The following entries cover 9 crystals of space group Pm-3m. Their volume per atom and density are calculated values, obtained with PBE in VASP 6.6.1.

| crystal | volume per atom (Å³) | density (g/cm³) |
|---|---|---|
| TaRh3N4 | 10.33 | 10.96 |
| Ru4B | 13.05 | 10.56 |
| Zr3CdC | 19.14 | 6.91 |
| InW4 | 22.23 | 12.70 |
| LiHf3Si | 24.24 | 7.82 |
| AlSn4 | 30.10 | 5.54 |
| LaW6 | 32.11 | 9.18 |
| K3SBr | 42.41 | 1.79 |
| Cs4Br | 86.35 | 2.35 |

- As a rule, though not without exceptions, the crystals whose density is higher have the smaller volume per atom.
- The tendency does not hold for InW4 and Ru4B. With a density of 12.70 g/cm³, InW4 exceeds Ru4B (10.56 g/cm³), while its volume per atom of 22.23 Å³ is larger than the 13.05 Å³ of Ru4B.
- InW4 takes up more volume per atom than Ru4B, yet it is denser. The explanation is the mean atomic mass, 170 u for InW4 and 83 u for Ru4B. Density being mean atomic mass divided by volume per atom, the heavier atoms outweigh the additional volume.
- No crystal in the table exceeds the density of InW4, which is 12.70 g/cm³, and none falls below that of K3SBr, which is 1.79 g/cm³.